# Mean nearest-neighbour distance and work function for a set of sheets that contain selenium

Here are calculated values for 15 sheets that contain selenium, covering mean nearest-neighbour distance and work function, obtained with PBEsol using GPAW.

| crystal | mean nearest-neighbour distance (Å) | work function (eV) |
|---|---|---|
| HfGe3Se6S2 | 2.53 | 5.839 |
| Nb4Se5S3 | 2.50 | 5.749 |
| TiWSe2S2 | 2.44 | 5.698 |
| Ta2Mo2Se5S3 | 2.46 | 5.592 |
| TaNb3Se8 | 2.58 | 5.551 |
| Nb2WMoSe8 | 2.54 | 5.481 |
| VAlSe4 | 2.48 | 5.474 |
| TaMoSe4 | 2.54 | 5.463 |
| ZrTiSe2S2 | 2.48 | 5.447 |
| TaSnSeS3 | 2.48 | 5.349 |
| NbVSe2S2 | 2.42 | 5.189 |
| Zr2HfWSe8 | 2.60 | 5.118 |
| NbSn2Te4SeS | 2.68 | 4.818 |
| Cd2TeSe | 2.79 | 4.734 |
| ReMoSe2S2 | 2.42 | 4.461 |

In this table the mean nearest-neighbour distance and the work function show no clear relation to each other.